## Transverse speed of sound, Young's modulus and volume per atom across crystals that contain rubidium

The table lists transverse speed of sound, Young's modulus and volume per atom for 6 crystals that contain rubidium, calculated with RPBE in SIESTA 5.4.2. Atomic masses were taken from the formulas. They are not calculation output.

| crystal | structure | mean atomic mass (u) | transverse speed of sound (km/s) | Young's modulus (GPa) | volume per atom (Å³) |
|---|---|---|---|---|---|
| RbPb2PBr2 | P-6m2 | 115 | 1.49 | 31.0 | 35.54 |
| CsRbPtCl6 | F-43m | 70 | 1.29 | 15.4 | 32.09 |
| RbHgF3 | cubic perovskite | 69 | 1.72 | 45.3 | 20.24 |
| Rb2CdHgF6 | Fm-3m | 60 | 1.95 | 52.0 | 19.51 |
| RbCdF3 | cubic perovskite | 51 | 2.02 | 48.7 | 18.83 |
| RbNiF3 | cubic perovskite | 40 | 2.94 | 99.2 | 14.72 |

Young's modulus is highest for RbNiF3, at 99.2 GPa, and lowest for CsRbPtCl6, at 15.4 GPa. In most pairs of crystals, the one with the higher transverse speed of sound also has the higher Young's modulus. RbCdF3 and Rb2CdHgF6 break the pattern. Transverse speed of sound: 2.02 km/s for RbCdF3, 1.95 km/s for Rb2CdHgF6. Young's modulus: 48.7 GPa for RbCdF3, 52.0 GPa for Rb2CdHgF6, so the Young's modulus of RbCdF3 is lower.